Listed here are 10 crystals that contain zinc together with their elastic constant C13, elastic constant C12 and elastic constant C33. The values come from PET-OMat-S calculations run in UPET.

<table>
<tr><th>crystal</th><th>structure</th><th>C13 (GPa)</th><th>C12 (GPa)</th><th>C33 (GPa)</th></tr>
<tr><td>Mg2ZnAs2</td><td>P-4m2</td><td>38</td><td>26.07</td><td>98.94</td></tr>
<tr><td>ZnPtF6</td><td>R-3</td><td>32</td><td>5.20</td><td>80.38</td></tr>
<tr><td>CaZnTe2</td><td>R-3m</td><td>29</td><td>49.37</td><td>74.82</td></tr>
<tr><td>HfZnPd6</td><td>P4/mmm</td><td>136</td><td>134.77</td><td>183.10</td></tr>
<tr><td>Mg2Zn5CdSe8</td><td>R3m</td><td>31</td><td>37.41</td><td>94.14</td></tr>
<tr><td>La2Zn3Ni4Ge3</td><td>P6/mmm</td><td>72</td><td>59.86</td><td>159.55</td></tr>
<tr><td>Zn6GaBi</td><td>R-3m</td><td>42</td><td>45.07</td><td>51.80</td></tr>
<tr><td>MnZn3Cd2O6</td><td>P3m1</td><td>83</td><td>81.75</td><td>177.59</td></tr>
<tr><td>LaZn3C2</td><td>P6/mmm</td><td>56</td><td>90.19</td><td>231.18</td></tr>
<tr><td>ZnAg2GeTe4</td><td>I-4</td><td>33</td><td>34.82</td><td>49.20</td></tr>
</table>

The elastic constant C12 is highest for HfZnPd6 and lowest for ZnPtF6, with values of 134.77 GPa and 5.20 GPa. As a rule, the elastic constant C13 is higher where the elastic constant C12 is higher, though the trend is not strict. One exception is CaZnTe2. Its elastic constant C12 of 49.37 GPa is higher than the 26.07 GPa of Mg2ZnAs2, but its elastic constant C13, 29 GPa, is lower than that of Mg2ZnAs2, 38 GPa.